## Calculated volume per atom and density for crystals that contain vanadium

We calculated the volume per atom and density of 10 crystals that contain vanadium with PET-OMat-S. The calculations were run in UPET, and the results are collected in the table below. The mean atomic mass needs no calculation of this kind, since it is fixed by the formula of each crystal.

| crystal | volume per atom (Å³) | mean atomic mass (u) | density (g/cm³) |
|---|---|---|---|
| NbVC2 (Imma) | 10.312 | 42.0 | 6.76 |
| ZrHf2VO8 (Pmm2) | 10.957 | 52.3 | 7.92 |
| VFeNi6 (Fm-3m) | 11.129 | 57.4 | 8.56 |
| Hf2VC3 (Immm) | 11.404 | 74.0 | 10.77 |
| TaVO4 (I-4m2) | 12.782 | 49.3 | 6.41 |
| ScVInC (P-6m2) | 15.760 | 55.7 | 5.87 |
| Hf2V2SiGe (P4mm) | 16.334 | 93.3 | 9.48 |
| Hf3VAlSi3 (Pm) | 16.664 | 87.2 | 8.69 |
| VOsSb (half-Heusler) | 18.785 | 121.0 | 10.69 |
| VGe2Pb (P3m1) | 23.651 | 100.9 | 7.08 |

The largest volume per atom in the table belongs to VGe2Pb (23.651 Å³). The smallest volume per atom belongs to NbVC2 (10.312 Å³). Broadly, the mean atomic mass follows the volume per atom: a larger volume per atom mostly goes with a higher mean atomic mass. Compare TaVO4 with VFeNi6: the volume per atom of TaVO4 is larger (12.782 Å³ against 11.129 Å³), while its mean atomic mass is lower (49.3 u against 57.4 u). This runs against the tendency.